### Crystals that contain germanium: calculated density, formation energy and volume per atom

This table holds calculated values, not measured ones: the density, formation energy and volume per atom of 19 crystals that contain germanium, obtained with PBE in VASP 6.6.1. I did not calculate the mean atomic mass. It comes directly from the chemical formula. PBE usually gives volumes slightly larger than measured, and so densities slightly too low. Whether all of these crystals can be made is not something these calculations reveal, and some exist only on paper.

| crystal | mean atomic mass (u) | density (g/cm³) | formation energy (eV/atom) | volume per atom (Å³) |
|---|---|---|---|---|
| Zn4GeO5 (R3m) | 41.41 | 5.2 | −1.26 | 13.145 |
| Ni2Pd2SiGe (P-6) | 71.82 | 9.0 | −0.54 | 13.280 |
| HfGe (NiAs type) | 125.56 | 9.9 | −0.49 | 20.960 |
| HfTi3Si6Ge2 (P2) | 52.99 | 5.8 | −0.48 | 15.195 |
| Zr2NbGe6 (C222) | 79.01 | 7.4 | −0.47 | 17.669 |
| LaSc3Si4Ge4 (C222) | 56.39 | 4.7 | −0.40 | 19.847 |
| Zr2Ta2Si3Ge (Pm) | 87.65 | 8.4 | −0.37 | 17.358 |
| Ir2SiGe (P2_1) | 121.29 | 14.1 | −0.34 | 14.251 |
| ZrNiGe2 (Immm) | 73.79 | 7.1 | −0.30 | 17.165 |
| Nb2WGe6 (C222) | 89.49 | 9.2 | −0.19 | 16.111 |
| Cd6SiGeO2 (Imm2) | 80.72 | 6.8 | −0.14 | 19.718 |
| Ge2SnTe3 (I4/mmm) | 107.80 | 6.1 | −0.12 | 29.232 |
| BeGeAs2 (R3m) | 57.87 | 4.7 | −0.12 | 20.372 |
| SiGe (P3m1) | 50.36 | 3.8 | 0.03 | 21.884 |
| Ge7Sn (P3m1) | 78.39 | 5.1 | 0.04 | 25.379 |
| Si7Ge2Sn (R3m) | 46.06 | 3.4 | 0.07 | 22.411 |
| Ge6SnPb (Pm) | 95.21 | 5.7 | 0.12 | 27.744 |
| GeSn2As4 (P2_1/m) | 87.11 | 4.6 | 0.16 | 31.600 |
| Si2GeSnC2 (Cm) | 45.26 | 4.9 | 0.33 | 15.464 |

On the whole, the density is higher where the mean atomic mass is higher, though not in every case. Compare Ge6SnPb with Ni2Pd2SiGe. Although Ge6SnPb has the higher mean atomic mass, 95.21 u against 71.82 u, its density of 5.7 g/cm³ is lower than that of Ni2Pd2SiGe, 9.0 g/cm³. The volume per atom explains why Ge6SnPb is less dense than Ni2Pd2SiGe despite its heavier atoms. It is 27.744 Å³ for Ge6SnPb but only 13.280 Å³ for Ni2Pd2SiGe.